For this entry we calculated the band gap and ionisation energy of 10 films that contain lithium, using PBEsol as implemented in Quantum ESPRESSO.

```
crystal,crystal structure,film,band gap (eV),ionisation energy (eV)
LiAsSe2(110),C2/m,10.8 Å,0.49,5.1
LiBO2(010),P2_1/c,6.6 Å,5.27,6.4
LiInS2(11-20),–,"8 Å, S at the surface",2.47,6.4
LiAlO2(001),P4_12_12,4.7 Å,3.53,6.1
LiMgN(001),Pnma,12.5 Å,0.47,2.9
LiNbO3(0001),R-3,4.7 Å,4.09,6.6
LiCl(110),–,"7 Å, Li at the surface",5.17,6.8
Li2O(311),antifluorite,18.0 Å,2.75,4.2
Li2TiF6(001),P4_2/mnm,17.8 Å,4.71,8.3
Li2In2TeS3(11-20),–,"8 Å, Te at the surface",1.89,5.8
```

If you sort by band gap, you will see the ionisation energy climb along with it for most of the crystals, though not for every one. Take LiBO2(010) (band gap 5.27 eV, ionisation energy 6.4 eV) and Li2TiF6(001) (band gap 4.71 eV, ionisation energy 8.3 eV). The first has the larger band gap, but its ionisation energy is lower, which goes against the trend. The largest band gap belongs to LiBO2(010), with 5.27 eV, and the smallest band gap to LiMgN(001), with 0.47 eV.